Computed lattice parameter a and formation energy for crystals of the WC type

The following table holds calculated lattice parameter a and formation energy for 10 crystals of the WC type. UPET 0.3.1 was used with PET-MAD-S 1.6 for all of them.

```
crystal  a (Å)  formation energy (eV/atom)
VN        2.73                     -1.3933
NbN       2.96                     -1.3673
TaN       2.94                     -1.3433
AlN       2.79                     -0.8920
TiRh      2.94                     -0.5846
NbC       3.08                     -0.3425
AgAu      2.90                     -0.0307
PbBi      3.54                      0.1083
InP       3.83                      0.1143
GaP       3.62                      0.1394
```

The lattice parameter a and the formation energy tend to rise together. There may be exceptions. An exception is NbN. Its lattice parameter a of 2.96 Å is larger than the 2.90 Å of AgAu. Its formation energy of -1.3673 eV/atom is lower than the -0.0307 eV/atom of AgAu. Group the crystals by whether they contain nitrogen. There are 4 that do, with a mean lattice parameter a of 2.85 Å. The others have a mean lattice parameter a of 3.32 Å.